The table lists the band gap, maximum atomic spin moment, density and minimum optical phonon frequency of 7 crystals of space group R-3m that contain oxygen, calculated with PBEsol in the unnamed plane-wave code.

```
crystal  band gap (eV)  max. spin moment of an atom (μB)  density (g/cm³)  min. optical phonon at Γ (cm⁻¹)
MgFeO2             0.0                             3.390             4.95                            200.1
NiAuO2             0.0                             0.701            10.71                            118.8
MgNiO2             1.0                             1.534             5.25                            233.9
VSnO2              0.0                             1.514             6.29                             56.4
NiCuO2             0.0                             0.771             6.32                            141.8
MgCuO2             0.0                             0.613             5.32                            142.1
NaRuO2             0.0                             0.706             6.14                            182.3
```

The highest density belongs to NiAuO2 and the lowest density to MgFeO2. A higher density mostly goes with a lower minimum optical phonon frequency. NiAuO2 and VSnO2 do not follow this: NiAuO2 has the higher density (10.71 g/cm³ against 6.29 g/cm³), but its minimum optical phonon frequency is higher (118.8 cm⁻¹ against 56.4 cm⁻¹). Crystals that contain magnesium, 3 in total, average 5.17 g/cm³ in density. The remaining crystals average 7.37 g/cm³. A similar density does not imply a similar minimum optical phonon frequency: MgNiO2 has 5.25 g/cm³ and 233.9 cm⁻¹, MgCuO2 has 5.32 g/cm³ and 142.1 cm⁻¹.